Formation energy and band gap for a set of crystals of space group Cm

For 9 crystals of space group Cm, the formation energy and band gap below were calculated with r2SCAN in VASP 6.6.1. Only the mean atomic mass is taken from the formula. The calculations do not supply it.

| crystal | mean atomic mass (u) | formation energy (eV/atom) | band gap (eV) |
|---|---|---|---|
| ZrHf2GeO8 | 54.07 | −3.26 | 4.2 |
| Al6Sb3AsP2 | 55.34 | −0.43 | 0.9 |
| Sc2Ge2Te4Se | 91.62 | −0.83 | 0.8 |
| AlGaIn8Sb10 | 111.64 | −0.24 | 0.2 |
| PdPt3Si4 | 100.50 | −0.65 | 0.0 |
| SnGeSiC | 57.86 | 0.42 | 0.0 |
| Al2InB3Sb3As3 | 65.94 | 0.23 | 0.0 |
| In6Bi2Sb3P | 125.26 | −0.17 | 0.0 |
| Ge3Sn2 | 91.06 | 0.04 | 0.0 |

- The formation energy ranges from −3.26 eV/atom for ZrHf2GeO8 to 0.42 eV/atom for SnGeSiC.
- As a tendency, the formation energy is lower where the band gap is larger.
- AlGaIn8Sb10 breaks this tendency: its band gap is larger than that of PdPt3Si4 (0.2 eV against 0.0 eV), yet its formation energy is higher (−0.24 eV/atom against −0.65 eV/atom).